For 15 films that contain carbon, surface energy and work function were computed at the PBEsol level using Quantum ESPRESSO and are summarized in the table.

| crystal | crystal structure | film | surface energy (J/m²) | work function (eV) |
|---|---|---|---|---|
| SiC(11-20) | NiAs type | 4.3 Å | 3.33 | 5.695 |
| Ti4VCN4(001) | Immm | 7.4 Å | 3.11 | 3.327 |
| TaW2C3(11-20) | P-6m2 | 4.4 Å | 3.81 | 4.443 |
| SiPbC2(11-20) | R3m | 5.1 Å | 1.12 | 4.766 |
| Hf2TiC3(010) | Immm | 6.8 Å | 1.91 | 4.163 |
| Ni3C(10-10) | R-3c | 5.2 Å | 2.47 | 4.948 |
| Ta3CN2(010) | Amm2 | 13.5 Å | 3.80 | 4.682 |
| Al2CS(11-20) | R3m | 5.2 Å | 1.45 | 4.458 |
| Zr3C2(0001) | R-3c | 8.0 Å | 1.20 | 4.499 |
| TiNbCN(110) | P4/mmm | 6.5 Å | 1.57 | 3.406 |
| Ti2CS(11-20) | P6_3/mmc | 4.7 Å | 2.52 | 3.893 |
| HfSiC2(11-20) | P3m1 | 4.9 Å | 2.00 | 3.658 |
| TiNb2CN2(010) | Imm2 | 6.5 Å | 1.65 | 3.146 |
| Ta3V2C5(001) | Immm | 23.0 Å | 3.83 | 4.197 |
| Zr4As4C(100) | I4/mmm | 7.0 Å | 0.77 | 4.214 |

Among the listed crystals, work function is largest for SiC(11-20) (5.695 eV) and smallest for TiNb2CN2(010) (3.146 eV). Within this table, surface energy does not follow work function in any evident way.